## Mean nearest-neighbour distance and minimum optical phonon frequency of crystals of space group P4/mmm

For 8 crystals of space group P4/mmm, we calculated the mean nearest-neighbour distance and minimum optical phonon frequency with SevenNet-l3i5 in SevenNet, and the results are collected in the table below. The column of mean atomic masses follows from the composition alone and required no calculation.

| crystal | mean nearest-neighbour distance (Å) | min. optical phonon at Γ (cm⁻¹) | mean atomic mass (u) |
|---|---|---|---|
| NaLaTa2O6 | 2.176 | 28.0 | 62 |
| La2TiNiO6 | 2.085 | -102.6 | 48 |
| IrRu | 2.715 | 111.4 | 147 |
| Nd2VCrO6 | 2.111 | -97.1 | 49 |
| Ni7Au | 2.489 | 104.3 | 76 |
| NbAlCo2 | 2.516 | 119.9 | 59 |
| Rb2Sn2O5 | 2.246 | 82.4 | 54 |
| Sc3TiAl2O9 | 1.975 | -276.3 | 25 |

Of all entries, NbAlCo2 has the highest minimum optical phonon frequency (119.9 cm⁻¹) and Sc3TiAl2O9 the lowest (-276.3 cm⁻¹). There is a clear tendency for the mean nearest-neighbour distance to be larger in crystals whose minimum optical phonon frequency is higher. Exceptions do occur. NbAlCo2 has a higher minimum optical phonon frequency than IrRu (119.9 cm⁻¹ against 111.4 cm⁻¹), yet its mean nearest-neighbour distance is smaller (2.516 Å against 2.715 Å). The table reports imaginary phonon frequencies with a negative sign. A structure showing one or more of them is unstable in its present form.